Calculations with PBE in CP2K provided the work function and maximum atomic spin moment of 18 films with (100) faces, which are summarized in the table below. The crystal structures used here had been relaxed beforehand with PBEsol.

| crystal | crystal structure | film | work function (eV) | max. spin moment of an atom (μB) |
|---|---|---|---|---|
| CdCoAs(100) | P4/nmm | 8.0 Å | 4.28 | 0.0 |
| CoRuSi2(100) | P2_1 | 13.7 Å | 4.51 | 0.6 |
| ZrCoH3(100) | Cmcm | 5.3 Å | 3.46 | 1.0 |
| AlCoRu(100) | I4mm | 7.1 Å | 4.22 | 1.5 |
| VO2(100) | – | 9 Å, O at the surface | 5.79 | 1.6 |
| LaYMn2As2(100) | – | 8 Å, Y at the surface | 3.21 | 2.1 |
| LaMnAs(100) | P4/nmm | 8.0 Å | 2.64 | 2.1 |
| VNi4Si2Ge(100) | – | 9 Å, V at the surface | 4.24 | 2.2 |
| FeNi3Pd(100) | – | 7 Å, Pd at the surface | 4.69 | 2.7 |
| MnP(100) | Pnma | 5.1 Å | 4.66 | 2.7 |
| CaMnSi(100) | P4/nmm | 9.7 Å | 3.40 | 2.9 |
| Fe2Ni(100) | C2/m | 6.1 Å | 4.61 | 2.9 |
| V2Mn5Fe3B10(100) | – | 7 Å, V at the surface | 4.33 | 3.1 |
| YMnAl(100) | – | 10 Å, Al at the surface | 3.61 | 3.2 |
| Y5Mn5Al3Ga2(100) | – | 10 Å, Ga at the surface | 3.57 | 3.3 |
| BaNbMnAs2(100) | I-4m2 | 8.0 Å | 3.68 | 3.7 |
| Mn2Sb(100) | P4/nmm | 3.9 Å | 3.94 | 3.7 |
| MnTeS(100) | Pca2_1 | 5.9 Å | 4.59 | 3.8 |

At the upper end of the maximum atomic spin moment column stands MnTeS(100) with 3.8 μB. At the lower end stands CdCoAs(100) with 0.0 μB. Comparing the maximum atomic spin moment with the work function across the table reveals no consistent pattern. If the table is split into the 4 crystals that contain cobalt and the remainder, the mean maximum atomic spin moment is 0.8 μB in the first group and 2.9 μB in the second.